Each of the 10 crystals that contain aluminium in this table has its mean nearest-neighbour distance, minimum direct gap and density from a PBEsol calculation run in VASP 6.6.1.

```
crystal       structure  mean nearest-neighbour distance (Å)  minimum direct gap (eV)  density (g/cm³)
K2NaAlF6          Fm-3m                                 2.07                     7.02              3.0
ScAlN2           Pmc2_1                                 1.94                     2.24              3.5
Sc3AlO6             R32                                 1.98                     4.25              4.0
ScAl2GaO6            Pm                                 1.86                     3.45              4.2
LaAlO3            P-6m2                                 2.09                     2.20              4.3
Al5GaSb6          P-4m2                                 2.67                     0.91              4.4
Al5GaSb6             Pm                                 2.66                     0.81              4.4
Sc2AlGaCd2O8         Pm                                 1.99                     2.00              5.3
AlAgSe2            R-3m                                 2.47                     1.32              5.3
Al3In2N5           R-3m                                 2.13                     1.92              6.3
```

At the top stands Al5GaSb6 (P-4m2), whose mean nearest-neighbour distance of 2.67 Å is the largest in the table. At the other end lies ScAl2GaO6, at 1.86 Å. As a rule, though not without exceptions, the mean nearest-neighbour distance is smaller where the minimum direct gap is larger. One pair that goes against it is K2NaAlF6 and ScAlN2. Although K2NaAlF6 has the larger minimum direct gap, 7.02 eV compared with 2.24 eV, its mean nearest-neighbour distance of 2.07 Å is larger than the 1.94 Å of ScAlN2.